### Crystals that contain tin: band gaps

I calculated the band gaps of 14 crystals that contain tin with PBE+D3(BJ), running ABINIT 10.8.3, and set out the values in the table below. The geometries come from an earlier relaxation with PBEsol. The mean atomic mass in the table is not a result of the calculations. It follows directly from the chemical formula.

| crystal | structure | band gap (eV) | mean atomic mass (u) |
|---|---|---|---|
| CaAl2SnO6 | R-3 | 4.1 | 30.9 |
| Si3Sn2C5 | R3m | 0.7 | 38.2 |
| SnC | P6_3mc | 0.9 | 65.4 |
| K2SnPbO3 | C2 | 1.3 | 64.6 |
| Li2Sn2O5 | Ccc2 | 2.0 | 36.8 |
| Cs2SnPbBr6 | P4/mmm | 0.8 | 107.1 |
| CaSnB2O6 | R-3 | 4.0 | 27.6 |
| CaAlSnBO6 | R3 | 3.1 | 29.3 |
| Cs2SnPbI4Br2 | Pmmm | 0.5 | 125.9 |
| Cs2SnPbI6 | P4/m | 0.8 | 135.3 |
| SnSiO4 | P6_3 | 3.1 | 35.1 |
| Cs2SnI6 | Fm-3m | 0.0 | 127.3 |
| SiSnC2 | R3m | 1.0 | 42.7 |
| Cs2BaSnI6 | P4/m | 1.5 | 128.3 |

The largest band gap in the table belongs to CaAl2SnO6 and the smallest to Cs2SnI6. There is a tendency, though not a strict one, for the band gap to decrease as the mean atomic mass increases. I note an exception in Cs2BaSnI6 and Si3Sn2C5. Although Cs2BaSnI6 has a higher mean atomic mass (128.3 u) than Si3Sn2C5 (38.2 u), its band gap of 1.5 eV is larger than the 0.7 eV found for Si3Sn2C5. Among the crystals that contain calcium, of which there are 3, the band gap averages 3.7 eV, while among the rest it averages 1.1 eV.